## Crystals of space group Pnma that contain silicon: computed lattice parameter b and lattice parameter a

The table below lists the lattice parameter b and lattice parameter a of 12 crystals of space group Pnma that contain silicon, calculated with PBE in SIESTA. No calculation is needed for the mean atomic mass, which is fixed by the formula of each crystal.

```
crystal  mean atomic mass (u)   b (Å)   a (Å)
HfPtSi                  133.9  3.9185  6.5935
TiCoSi                   45.0  3.7113  6.1168
Ni2Si                    48.5  3.7543  4.9664
CaMgSi                   30.8  4.4501  7.4706
IrSi                    110.2  3.2502  5.6037
Pd2Si                    80.3  3.7448  6.3219
CoSi                     43.5  2.9125  5.3458
VCoSi                    46.0  3.5558  5.9624
CoWSi                    90.3  3.6281  6.0636
PdSi                     67.3  3.4039  5.6674
PtSi                    111.6  3.6265  5.6814
ZrPtSi                  104.8  3.9349  6.6485
```

On the whole, lattice parameter a increases along with lattice parameter b: where the lattice parameter b is larger, the lattice parameter a is usually larger too. An exception is found for Ni2Si and VCoSi: Ni2Si has the larger lattice parameter b of the two (3.7543 Å against 3.5558 Å), yet its lattice parameter a is smaller (4.9664 Å against 5.9624 Å). In terms of lattice parameter b, CaMgSi comes out on top with 4.4501 Å, and CoSi at the bottom with 2.9125 Å.